Calculated shear modulus and longitudinal speed of sound for crystals that contain silver

For 11 crystals that contain silver we calculated the shear modulus and longitudinal speed of sound with PBE+D3(BJ), using CP2K 2026.2, and the results are collected in the table below. The mean atomic mass is not a result of the calculations but follows directly from the formula.

| crystal | mean atomic mass (u) | shear modulus (GPa) | longitudinal speed of sound (km/s) |
|---|---|---|---|
| LiAlAg2 (Heusler) | 62.4 | 41 | 4.5 |
| SrAgAs (P6_3/mmc) | 90.1 | 35 | 4.1 |
| CaAgAs (P6_3/mmc) | 74.3 | 33 | 4.3 |
| AgAsS2 (R-3m) | 61.7 | 29 | 4.7 |
| LiAgS (half-Heusler) | 49.0 | 19 | 4.3 |
| LiAgSe (half-Heusler) | 64.6 | 17 | 3.7 |
| Li3Ag (P6_3/mmc) | 32.2 | 16 | 3.9 |
| LiAgTe (half-Heusler) | 80.8 | 13 | 3.3 |
| Li3Ag (I4/mmm) | 32.2 | 12 | 3.7 |
| AgS (zinc blende) | 70.0 | 2 | 3.7 |
| AgBr (zinc blende) | 93.9 | 2 | 2.6 |

The highest longitudinal speed of sound in the table belongs to AgAsS2, at 4.7 km/s, while AgBr has the lowest, at 2.6 km/s. There is a general tendency for the shear modulus to be higher where the longitudinal speed of sound is higher. AgAsS2 and SrAgAs go against this tendency: with a longitudinal speed of sound of 4.7 km/s, AgAsS2 exceeds SrAgAs (4.1 km/s) in this respect, yet its shear modulus, 29 GPa, is lower than that of SrAgAs, 35 GPa. The comparison of AgS and LiAgTe does not fit the tendency either, since AgS has the higher longitudinal speed of sound, 3.7 km/s against 3.3 km/s, while its shear modulus is lower, 2 GPa against 13 GPa for LiAgTe. The 3 crystals that contain arsenic have a mean longitudinal speed of sound of 4.4 km/s, compared with 3.7 km/s for the others. Going down the group in the series LiAgS 4.3 km/s, LiAgSe 3.7 km/s, LiAgTe 3.3 km/s, the longitudinal speed of sound falls at every step.